Here we compare band gap and maximum atomic spin moment for 16 single layers that contain chlorine. The values come from calculations with PBE, run in GPAW. The structures were relaxed beforehand with PBEsol, a different method.

```json
[
  {"crystal": "MnCdCl4", "band gap (eV)": 1.945, "max. spin moment of an atom (μB)": 4.337},
  {"crystal": "MnCdBrCl3", "band gap (eV)": 1.907, "max. spin moment of an atom (μB)": 4.333},
  {"crystal": "MnCdBr2Cl2", "band gap (eV)": 1.862, "max. spin moment of an atom (μB)": 4.330},
  {"crystal": "CrBr2Cl", "band gap (eV)": 1.673, "max. spin moment of an atom (μB)": 2.724},
  {"crystal": "Cr2Br5Cl", "band gap (eV)": 1.672, "max. spin moment of an atom (μB)": 2.730},
  {"crystal": "MnICl", "band gap (eV)": 0.965, "max. spin moment of an atom (μB)": 4.284},
  {"crystal": "CrClO", "band gap (eV)": 0.777, "max. spin moment of an atom (μB)": 2.709},
  {"crystal": "VCrBr3Cl3", "band gap (eV)": 0.193, "max. spin moment of an atom (μB)": 2.735},
  {"crystal": "VCrBr5Cl", "band gap (eV)": 0.175, "max. spin moment of an atom (μB)": 2.750},
  {"crystal": "VSbP2Cl2", "band gap (eV)": 0.000, "max. spin moment of an atom (μB)": 1.310},
  {"crystal": "Fe2AsCl", "band gap (eV)": 0.000, "max. spin moment of an atom (μB)": 2.228},
  {"crystal": "Fe2BiCl", "band gap (eV)": 0.000, "max. spin moment of an atom (μB)": 2.457},
  {"crystal": "Ni2PBr2Cl", "band gap (eV)": 0.000, "max. spin moment of an atom (μB)": 0.804},
  {"crystal": "VSbAs2Cl2", "band gap (eV)": 0.000, "max. spin moment of an atom (μB)": 1.504},
  {"crystal": "CoICl", "band gap (eV)": 0.000, "max. spin moment of an atom (μB)": 2.151},
  {"crystal": "MgCuCl4", "band gap (eV)": 0.000, "max. spin moment of an atom (μB)": 0.525}
]
```

Maximum atomic spin moment spans from 0.525 μB for MgCuCl4 to 4.337 μB for MnCdCl4. So MnCdCl4 has the largest maximum atomic spin moment and MgCuCl4 the smallest maximum atomic spin moment. Crystals with a larger band gap mostly have a larger maximum atomic spin moment as well. The trend is not strict.

Not every crystal fits. CrBr2Cl has a larger band gap than VCrBr5Cl (1.673 eV against 0.175 eV), but a smaller maximum atomic spin moment (2.724 μB against 2.750 μB). Of the crystals listed, 4 contain manganese. On average their maximum atomic spin moment is 4.321 μB, against 2.052 μB for the rest.